# Computed gap between filled and empty levels and maximum atomic spin moment for a set of point defects in crystals that contain oxygen

The gap between filled and empty levels and maximum atomic spin moment given here for 6 point defects in crystals that contain oxygen were obtained by calculation, with LAK as the method and VASP 6.6.1 as the code. These calculations start from structures relaxed in a preceding step with HSE06.

| crystal | crystal structure | defect | gap between filled and empty levels (eV) | max. spin moment of an atom (μB) |
|---|---|---|---|---|
| GeO2 | P3_121 | 16.7% Ni | 0.4 | 2.1 |
| Ta3NbO10 | P1 | Ta vacancy (site 1 of 3), cell of 27 atoms | 2.0 | 0.4 |
| MgSiO3 | C2/c | B-doped, cell of 40 atoms | 1.3 | 0.7 |
| Al2O3 | R-3c | Cu-doped, cell of 40 atoms | 1.8 | 1.0 |
| Li3PO4 | Pmn2_1 | Br-doped, cell of 32 atoms | 1.9 | 0.3 |
| Mg2V2O7 | C2/m | O vacancy (4-fold site), cell of 32 atoms | 0.7 | 0.9 |

As a broad tendency, the crystals with a larger gap between filled and empty levels are the ones with a smaller maximum atomic spin moment, though not in every case. The tendency does not hold for the Ta vacancy in Ta3NbO10 and Br-doped Li3PO4. Here the crystal with the larger gap between filled and empty levels is the Ta vacancy in Ta3NbO10 (2.0 eV against 1.9 eV), but the maximum atomic spin moment of the Ta vacancy in Ta3NbO10 (0.4 μB) is larger than that of Br-doped Li3PO4 (0.3 μB). Of the crystals in the table, the Ta vacancy in Ta3NbO10 has the largest gap between filled and empty levels, at 2.0 eV, and GeO2 with 16.7% Ni the smallest gap between filled and empty levels, at 0.4 eV.